Films with (11-20) faces: calculated mean nearest-neighbour distance and band gap

We compute the mean nearest-neighbour distance and band gap of 16 films with (11-20) faces with PBEsol, using GPAW, and collect the results in the table below.

| crystal | crystal structure | film | mean nearest-neighbour distance (Å) | band gap (eV) |
|---|---|---|---|---|
| Bi(11-20) | R-3m | 4.5 Å | 3.0224 | 0.0 |
| CaMgTe2(11-20) | P3m1 | 11.8 Å | 2.8223 | 2.4 |
| AlAg(11-20) | R-3m | 10.2 Å | 2.7207 | 0.0 |
| CdPbTeSe(11-20) | P3m1 | 4.6 Å | 2.6850 | 1.9 |
| NaAgBrCl(11-20) | R3m | 8.1 Å | 2.6380 | 2.3 |
| Al2GaCu2(11-20) | P3m1 | 4.1 Å | 2.4864 | 0.0 |
| GaCu2Bi(11-20) | P-6m2 | 4.1 Å | 2.4447 | 0.0 |
| CdZnS2(11-20) | P3m1 | 3.9 Å | 2.2943 | 2.7 |
| InBAs2(11-20) | R3m | 3.8 Å | 2.1492 | 1.1 |
| GaBAs2(11-20) | R3m | 3.7 Å | 2.0993 | 1.4 |
| TaNbC(11-20) | P3m1 | 4.7 Å | 2.0915 | 0.0 |
| Ge3C(11-20) | P-6m2 | 5.4 Å | 2.0857 | 0.0 |
| Al2CO(11-20) | P-6m2 | 6.9 Å | 1.9310 | 2.3 |
| Zn3CdO4(11-20) | P3m1 | 6.6 Å | 1.9294 | 1.1 |
| WO3(11-20) | P6/mmm | 8.6 Å | 1.9103 | 0.6 |
| TiSiC2(11-20) | R3m | 7.9 Å | 1.8886 | 0.7 |

No systematic connection between mean nearest-neighbour distance and band gap appears in these data.